# Calculated density and volume per atom of crystals of two elements

The table below lists the density and volume per atom of 10 crystals of two elements, calculated with CHGNet 0.3.0 in the chgnet package. Mean atomic mass in the table comes from the chemical formula, not from the calculations.

| crystal | structure | density (g/cm³) | volume per atom (Å³) | mean atomic mass (u) |
|---|---|---|---|---|
| Si15Ge | P3m1 | 2.49 | 20.6 | 30.9 |
| NiB | Pnma | 7.21 | 8.0 | 34.8 |
| Al3Co | Cu3Au type | 4.23 | 13.7 | 35.0 |
| MoC | WC type | 8.58 | 10.5 | 54.0 |
| MnNi3 | Cu3Au type | 8.58 | 11.2 | 57.8 |
| KBr | rock salt | 2.60 | 38.0 | 59.5 |
| FeRh | CsCl type | 9.69 | 13.6 | 79.4 |
| TaB | rock salt | 13.11 | 12.1 | 95.9 |
| GdZn | CsCl type | 7.81 | 23.7 | 111.3 |
| CdPt | R-3m | 14.43 | 17.7 | 153.7 |

Where density is higher, mean atomic mass is usually higher too. Against the tendency, NiB shows a higher density than KBr (7.21 g/cm³ vs. 2.60 g/cm³), while its mean atomic mass is lower (34.8 u vs. 59.5 u). Why is KBr less dense than NiB when its atoms are heavier? Each atom takes up more room, 38.0 Å³ against 8.0 Å³, and that accounts for it. The highest density in the table belongs to CdPt (14.43 g/cm³), the lowest to Si15Ge (2.49 g/cm³).